Crystals of space group P-62m: effective electron mass, maximum zone-centre phonon frequency without LO shift and birefringence

The table below lists the effective electron mass, maximum zone-centre phonon frequency without LO shift and birefringence of 7 crystals of space group P-62m, all calculated with PBEsol in VASP.

```
crystal   electron mass (mₑ)  max. phonon at Γ, no LO shift (cm⁻¹)  birefringence, extraordinary less ordinary index
Ba2H3NO6                 3.3                               3666.81                                            −0.052
Ca2H3NO6                 1.8                               3706.01                                            −0.117
ThCs2F6                  0.9                                439.52                                             0.027
KO                       0.8                                865.37                                             0.068
NaO                      0.7                                868.95                                             0.137
Mg2SnF6                  0.6                                455.03                                             0.023
BaCl2                    0.6                                220.59                                            −0.025
```

The maximum zone-centre phonon frequency without LO shift spans the range from 220.59 cm⁻¹ for BaCl2 to 3706.01 cm⁻¹ for Ca2H3NO6. If you compare two crystals from the table, the one with the larger effective electron mass usually also has the higher maximum zone-centre phonon frequency without LO shift. The tendency does not hold for ThCs2F6 and NaO. The effective electron mass of ThCs2F6 is larger, 0.9 mₑ compared with 0.7 mₑ, but its maximum zone-centre phonon frequency without LO shift, 439.52 cm⁻¹, is lower than that of NaO, 868.95 cm⁻¹. If we split the table into the 4 crystals that contain oxygen and the rest, the mean maximum zone-centre phonon frequency without LO shift comes out at 2276.78 cm⁻¹ and 371.71 cm⁻¹ respectively.